Calculation of elastic constant C13, Poisson's ratio, Debye temperature and elastic constant C11 for crystals that contain antimony

Listed below are the elastic constant C13, Poisson's ratio, Debye temperature and elastic constant C11 of 20 crystals that contain antimony. All values were calculated at the PET-OMat-S level, with UPET used throughout.

```
crystal            C13 (GPa)  Poisson's ratio  elastic Debye temperature (K)  C11 (GPa)
B2SbAs (P-4m2)          58.1             0.16                         527.71        238
GaB3SbAs3 (R3m)         38.6             0.21                         452.29        200
Al2SbP (P-4m2)          45.4             0.26                         362.62        120
Co2SbP (P-6m2)         120.9             0.35                         346.91        210
Al3SbAs2 (I-4m2)        44.3             0.26                         336.90        113
AlGaSbAs (P3m1)         24.1             0.25                         292.31        102
Ga4SbN3 (P6_3mc)        67.2             0.38                         275.71        102
GaSb (wurtzite)         18.9             0.24                         241.63         83
Al3In2Sb4P (R3m)        26.0             0.29                         239.46         79
Li2InSb (P4/mmm)        22.2             0.29                         230.55         59
FeRuSb2O6 (R3)          11.2             0.36                         219.92        118
InAlSb2 (R3m)           24.0             0.29                         218.69         77
In3SbAsP (P3m1)         26.4             0.29                         216.03         77
AlGaBiSb (P3m1)         19.0             0.26                         213.80         73
In5Sb4P (R3m)           21.1             0.30                         190.65         68
Cu2BiSb (P-6m2)         56.8             0.37                         186.70         99
Ni2SbBr (P-4m2)         50.5             0.39                         176.19         73
PtSb (NiAs type)       100.4             0.41                         168.86        150
Si3Sb4 (P6_3/m)         29.7             0.38                         157.74         45
Cs3SbAsBr9 (P3m1)        5.6             0.28                         105.01         15
```

A higher elastic constant C11 is, in most cases, accompanied by a higher Debye temperature. PtSb goes against this: its elastic constant C11 is higher than that of Al3In2Sb4P (150 GPa against 79 GPa), yet its Debye temperature is lower (168.86 K against 239.46 K). Of all entries, B2SbAs has the highest Debye temperature and Cs3SbAsBr9 the lowest, with 527.71 K and 105.01 K respectively. For the 6 entries that contain arsenic, the Debye temperature averages 321.71 K. The remaining entries average 230.67 K.